I calculated the mean nearest-neighbour distance and minimum direct gap of 15 crystals that contain carbon with SCAN in VASP 6.6.1, and the table below lists the results.

```
crystal    structure  mean nearest-neighbour distance (Å)  minimum direct gap (eV)
HfC      zinc blende                                2.163                    0.561
TiC      zinc blende                                2.044                    0.671
SiC            P-6m2                                1.767                    3.216
SiC3           P-4m2                                1.689                    2.271
Al4C3           R-3m                                1.958                    2.340
MgCO3           R-3c                                1.446                    6.341
LiC             Immm                                1.721                    3.980
BaMgC4          Cmmm                                1.687                    2.622
SiC         wurtzite                                1.881                    4.486
Si13C             R3                                2.190                    1.589
SnC         wurtzite                                2.187                    1.032
Si4GeC5         P3m1                                1.891                    3.411
ZrC      zinc blende                                2.201                    0.778
ZrSi4C5         P3m1                                1.917                    1.279
K2PtC2         P-3m1                                2.100                    0.955
```

Crystals with a larger minimum direct gap mostly have a smaller mean nearest-neighbour distance, though not without exceptions. An exception I find is SiC (wurtzite), whose minimum direct gap (4.486 eV) is larger than that of BaMgC4 (2.622 eV) while its mean nearest-neighbour distance (1.881 Å) is larger than that of BaMgC4 (1.687 Å). Another case that does not fit is Si13C compared with TiC. The minimum direct gap of Si13C is larger (1.589 eV for Si13C, 0.671 eV for TiC), while its mean nearest-neighbour distance is larger (2.190 Å for Si13C, 2.044 Å for TiC). The largest mean nearest-neighbour distance here belongs to ZrC, at 2.201 Å. At the other end is MgCO3, with 1.446 Å. The mean nearest-neighbour distance along TiC 2.044 Å, ZrC 2.201 Å, HfC 2.163 Å goes up at some steps and down at others.